Calculation setup: PBEsol, code Quantum ESPRESSO. The table gives net spin moment per atom and formation energy for 13 crystals of space group P4mm. The mean atomic mass is not a calculated result. It follows directly from the formula. Keep in mind that a calculation like this says nothing about whether each crystal can actually be made, and some are purely hypothetical.

\begin{tabular}{lrrr}
\hline
crystal & net moment per atom (μB) & formation energy (eV/atom) & mean atomic mass (u) \\
\hline
Mn2Fe2Co3Pt7 & 1.54 & -0.150 & 125.99 \\
Na2Mn2BiAs & 1.26 & -0.067 & 73.29 \\
MnFe2Ni5Pt2 & 1.23 & -0.025 & 85.03 \\
Mn6ZnAgCN & 1.12 & -0.097 & 52.89 \\
Fe2Co3Cu2Pt7 & 1.01 & -0.142 & 127.22 \\
MnFeNi9Pd & 1.00 & -0.044 & 62.12 \\
Co2Ni3Pt3 & 0.88 & -0.014 & 109.90 \\
CoNi3Pt4 & 0.68 & -0.037 & 126.92 \\
Na2Mn2AsP & 0.51 & -0.373 & 43.63 \\
CoCuAg2 & 0.43 & 0.241 & 84.55 \\
Ta5Co11 & 0.24 & -0.138 & 97.06 \\
ZrTiCu2 & 0.23 & -0.082 & 66.55 \\
MnFePdPt & 0.00 & -0.209 & 103.07 \\
\hline
\end{tabular}

In this set, formation energy does not follow net spin moment per atom in any clear way. The largest net spin moment per atom in the table belongs to Mn2Fe2Co3Pt7 (1.54 μB), the smallest to MnFePdPt (0.00 μB).